### Crystals that contain oxygen and their calculated minimum direct gaps

For 6 crystals that contain oxygen, the minimum direct gaps given below were obtained from rev-vdW-DF2 calculations performed in VASP. The calculations used structures previously relaxed with PBEsol. Unlike the other quantities, the mean atomic mass is obtained from the formula rather than from the calculations.

| crystal | structure | mean atomic mass (u) | minimum direct gap (eV) |
|---|---|---|---|
| CO2 | C2/c | 14.7 | 5.643 |
| Na2H6SeSO10 | P1 | 16.2 | 4.003 |
| ZrSiN2O | Cc | 32.7 | 3.400 |
| ScGa2InO6 | R3 | 39.5 | 2.970 |
| ZnGeO2 | P3m1 | 42.5 | 0.581 |
| Sr2HfTiO6 | Pmm2 | 49.8 | 2.882 |

With 5.643 eV, CO2 shows the largest minimum direct gap of the crystals listed, whereas ZnGeO2 shows the smallest minimum direct gap, 0.581 eV. In most cases, the minimum direct gap is smaller where the mean atomic mass is higher. Sr2HfTiO6 and ZnGeO2 depart from this tendency. Sr2HfTiO6 has the higher mean atomic mass (49.8 u against 42.5 u), yet its minimum direct gap (2.882 eV) is larger than that of ZnGeO2 (0.581 eV).